# Films with (110) faces: work function and density of states near the Fermi level

For this comparison I took 7 films with (110) faces and calculated their work function and density of states near the Fermi level with rev-vdW-DF2, using CP2K. The structures themselves come from an earlier relaxation with r2SCAN.

```
crystal,crystal structure,film,work function (eV),DOS within 0.2 eV of the Fermi level (states/eV per atom)
Al2CuIr(110),Cmme,6.4 Å,5.1,0.488
Ta2CN(110),Cmc2_1,4.1 Å,3.3,0.701
Zr2AsN(110),P4/mmm,5.0 Å,4.0,0.513
V8Au(110),I4/mmm,12.5 Å,4.7,1.379
TaC(110),zinc blende,8.5 Å,4.4,0.310
Ta5RuW4(110),P4/mmm,9.0 Å,5.0,0.798
HfTiNbC3(110),I4mm,8.9 Å,4.2,0.239
```

The work function tells me little about the density of states near the Fermi level here. The two do not seem to be related in any clear way.